Data set on copper vacancies, with outward shift of the neighbours and maximum shift of a host atom

Listed are 17 copper vacancies with their outward shift of the neighbours and maximum shift of a host atom, as calculated in SevenNet with SevenNet-0.

```
crystal    crystal structure                                                                defect  mean outward shift of neighbours (Å)  max. shift of a host atom (Å)
ScInCu2O4              P-3m1                                          Cu vacancy, cell of 31 atoms                                 0.101                            0.2
ZrCuSiAs              P4/nmm                                          Cu vacancy, cell of 31 atoms                                -0.080                            0.1
Al4CuPt                 I422                                          Cu vacancy, cell of 23 atoms                                -0.104                            0.1
CuRhO2                  R-3m  Cu vacancy, +3% biaxial strain in the (0001) plane, cell of 27 atoms                                 0.062                            0.1
GaInCu2O4               C2/m                                          Cu vacancy, cell of 31 atoms                                 0.047                            0.1
Sr2CuAsO6              Fm-3m                                          Cu vacancy, cell of 39 atoms                                 0.097                            0.1
ZnNiCu2               P4/mmm                                          Cu vacancy, cell of 31 atoms                                -0.035                            0.1
Al6CuPt               P4/mmm                                          Cu vacancy, cell of 31 atoms                                -0.041                            0.1
CuPd2Sn               P4/mmm                                          Cu vacancy, cell of 31 atoms                                -0.011                            0.1
CuRh2S4               spinel                                          Cu vacancy, cell of 27 atoms                                 0.070                            0.1
CuS                 P6_3/mmc                            Cu vacancy (3-fold site), cell of 35 atoms                                -0.064                            0.1
NiCu                    R-3m                                          Cu vacancy, cell of 31 atoms                                -0.035                            0.1
CuPt                    R-3m                                          Cu vacancy, cell of 31 atoms                                -0.036                            0.0
CuRh2Se4              spinel                                          Cu vacancy, cell of 27 atoms                                 0.035                            0.0
Al5Cu                   Cmmm                                          Cu vacancy, cell of 35 atoms                                -0.003                            0.0
Cu3Pt             Cu3Au type                                          Cu vacancy, cell of 31 atoms                                -0.020                            0.0
Al4CuRu                 R-3m                                          Cu vacancy, cell of 23 atoms                                -0.014                            0.0
```

In outward shift of the neighbours, the table spanned -0.104 Å (the Cu vacancy in Al4CuPt) to 0.101 Å (the Cu vacancy in ScInCu2O4). Across these crystals, the maximum shift of a host atom showed no clear dependence on the outward shift of the neighbours. Averaged over the 4 crystals that contain oxygen, the outward shift of the neighbours was 0.077 Å. For the rest it was -0.026 Å.